Using the unnamed code with PBE, we obtained the net spin moment per atom and mean nearest-neighbour distance of 19 films with (110) faces that contain cobalt, listed below.

| crystal | crystal structure | film | net moment per atom (μB) | mean nearest-neighbour distance (Å) |
|---|---|---|---|---|
| Fe2CoPd(110) | P4/mmm | 3.9 Å | 2.0 | 2.4098 |
| Al5CoNi4(110) | P4/m | 18.3 Å | 0.0 | 2.4637 |
| Fe4Co(110) | I4/m | 13.5 Å | 2.5 | 2.4441 |
| Al6Co5Ni5Cu4(110) | – | 10 Å, Cu at the surface | 0.2 | 2.4376 |
| MnCo2Pd(110) | P4mm | 3.9 Å | 2.0 | 2.4092 |
| Ti2MnCo(110) | P4/mmm | 6.3 Å | 0.3 | 2.5170 |
| Al2CoRh(110) | P4/mmm | 8.3 Å | 0.1 | 2.4765 |
| Fe3CoB2(110) | Fmm2 | 7.2 Å | 1.2 | 2.0461 |
| MnFeCoNi(110) | P4mm | 8.2 Å | 2.2 | 2.4141 |
| CoAu(110) | P4/mmm | 3.9 Å | 1.0 | 2.4884 |
| Fe3CoNi2(110) | Pmmm | 6.2 Å | 1.9 | 2.4864 |
| Co(110) | fcc | 7.5 Å | 1.7 | 2.3772 |
| MnCo2Ni(110) | Pmm2 | 4.1 Å | 1.9 | 2.3906 |
| Co2PdPt(110) | Pmmm | 4.4 Å | 1.2 | 2.5224 |
| Mn2FeCo(110) | F-43m | 4.0 Å | 2.9 | 2.3703 |
| FeCoNi2Si4(110) | – | 9 Å, Fe at the surface | 0.2 | 2.3262 |
| FeCo(110) | CsCl type | 10.0 Å | 2.3 | 2.4241 |
| Na2FeCoF6(110) | C2/m | 8.9 Å | 0.7 | 2.0406 |
| FeCo3B2(110) | Fmm2 | 7.3 Å | 0.9 | 2.0320 |

Across these crystals, the net spin moment per atom gives little guide to the mean nearest-neighbour distance. In this set, the mean nearest-neighbour distance spans 2.0320 Å (FeCo3B2(110)) to 2.5224 Å (Co2PdPt(110)).